Computed density of states near the Fermi level and maximum atomic spin moment for point defects in crystals that contain vanadium

This entry collects 12 point defects in crystals that contain vanadium. For each one I list the density of states near the Fermi level and maximum atomic spin moment, calculated in VASP at the rev-vdW-DF2 level.

| crystal | crystal structure | defect | DOS within 0.4 eV of the Fermi level (states/eV per atom) | max. spin moment of an atom (μB) |
|---|---|---|---|---|
| VFeTe4 | P-6m2 | Te vacancy (next to 3 V), cell of 23 atoms | 0.779 | 1.795 |
| NbVSe2S2 | P3m1 | As-doped, cell of 24 atoms | 0.623 | 0.718 |
| VWTe2S2 | P-6m2 | In-doped, cell of 24 atoms | 0.617 | 1.060 |
| VS2 | P6_3/mmc | Ta-doped, cell of 24 atoms | 0.536 | 0.752 |
| VSnSe2S2 | P-3m1 | In-doped, cell of 24 atoms | 0.512 | 1.078 |
| HfVS4 | P-3m1 | Fe-doped, cell of 24 atoms | 0.484 | 2.094 |
| ZrVSe2S2 | P-3m1 | 12.5% As | 0.457 | 1.007 |
| VCuO4 | Imma | 25% Cr | 0.347 | 0.205 |
| VMoS4 | P-6m2 | V vacancy, cell of 23 atoms | 0.258 | 0.200 |
| VMoSe2S2 | P3m1 | Mo-on-Se antisite (next to 3 V), cell of 24 atoms | 0.237 | 0.000 |
| VMo3SeS7 | P3m1 | 11.1% Cr | 0.189 | 0.646 |
| VWS4 | P-6m2 | Fe-doped, cell of 24 atoms | 0.188 | 0.001 |

The density of states near the Fermi level runs from 0.188 states/eV per atom for Fe-doped VWS4 up to 0.779 states/eV per atom for the Te vacancy in VFeTe4. I see a tendency for the density of states near the Fermi level to be higher where the maximum atomic spin moment is larger.

Fe-doped HfVS4 and As-doped NbVSe2S2 do not fit the trend: maximum atomic spin moment 2.094 μB against 0.718 μB, yet density of states near the Fermi level 0.484 states/eV per atom against 0.623 states/eV per atom, so the density of states near the Fermi level of Fe-doped HfVS4 is lower. VMo3SeS7 with 11.1% Cr and the V vacancy in VMoS4 likewise do not fit. I get a larger maximum atomic spin moment for VMo3SeS7 with 11.1% Cr (0.646 μB) than for the V vacancy in VMoS4 (0.200 μB), and still the density of states near the Fermi level of VMo3SeS7 with 11.1% Cr (0.189 states/eV per atom) is lower than that of the V vacancy in VMoS4 (0.258 states/eV per atom). I split the table: the 3 crystals that contain molybdenum average 0.228 states/eV per atom in density of states near the Fermi level, the remaining ones 0.505 states/eV per atom.